## Calculated Young's modulus, density and bulk modulus for crystals of space group Fm-3m

For 10 crystals of space group Fm-3m, the Young's modulus, density and bulk modulus were calculated with SevenNet-0 using SevenNet 0.13.0. The results are collected in the following table.

| crystal | Young's modulus (GPa) | density (g/cm³) | bulk modulus (GPa) |
|---|---|---|---|
| Li3Sb | 39.8 | 3.379 | 39 |
| NbVAg2O6 | 149.0 | 6.268 | 181 |
| Cs2LiLaF6 | 25.2 | 4.595 | 33 |
| Ca2CuWO6 | 74.2 | 5.697 | 140 |
| Ba2CeRuO6 | 131.9 | 6.585 | 127 |
| SrTi2SnO6 | 226.4 | 5.378 | 168 |
| LaYTi2S6 | 77.7 | 4.398 | 107 |
| K2CoAgF6 | 27.1 | 3.917 | 42 |
| BaTi2SnO6 | 226.9 | 5.843 | 163 |
| Sr2TiNbO6 | 199.8 | 5.274 | 161 |

The data suggest that bulk modulus and density are linked, in the sense that a higher density is mostly found together with a higher bulk modulus. A counterexample is provided by SrTi2SnO6 and Ba2CeRuO6. The former has the higher bulk modulus, 168 GPa as opposed to 127 GPa, but the lower density, 5.378 g/cm³ as opposed to 6.585 g/cm³. Among the entries, Ba2CeRuO6 has the highest density, at 6.585 g/cm³, and Li3Sb has the lowest density, at 3.379 g/cm³. For the rest of the table the mean density is 4.072 g/cm³, whereas for the 6 crystals that contain oxygen it is 5.841 g/cm³.

These calculations do not establish that each of the crystals can be prepared, and some have so far been described only on paper.